For 11 films that contain silver, I calculated the work function and surface energy with PBEsol in Quantum ESPRESSO. The results are in the table below.

```
crystal	crystal structure	film	work function (eV)	surface energy (J/m²)
Ti4CuAg(110)	P4/mmm	6.2 Å	3.999	2.16
AgPt3(111)	Cu3Au type	4.5 Å	5.417	1.63
LiCo2AgO4(010)	C2/m	7.1 Å	4.270	1.54
NiAg(11-20)	WC type	8.1 Å	4.375	1.33
Ag3Au(11-20)	R-3m	8.6 Å	4.508	1.19
AgAu4(10-11)	R-3m	5.0 Å	5.150	1.15
In2NiAgPd(11-20)	P3m1	6.5 Å	4.449	1.12
Al4Ag(10-11)	R-3m	7.5 Å	4.325	1.02
MgAg3(111)	Cu3Au type	7.1 Å	4.278	1.00
In4NiAg(100)	I422	13.3 Å	4.029	0.71
Ag4Te3(10-11)	R-3m	3.6 Å	5.392	0.38
```

In the table, Ti4CuAg(110) has the highest surface energy and Ag4Te3(10-11) the lowest surface energy, with values of 2.16 J/m² and 0.38 J/m² respectively. As far as this table shows, the work function gives no clear indication of the surface energy. The work function is 3.999 eV for Ti4CuAg(110) and 4.029 eV for In4NiAg(100), practically the same. The surface energy, by contrast, is 2.16 J/m² and 0.71 J/m² respectively.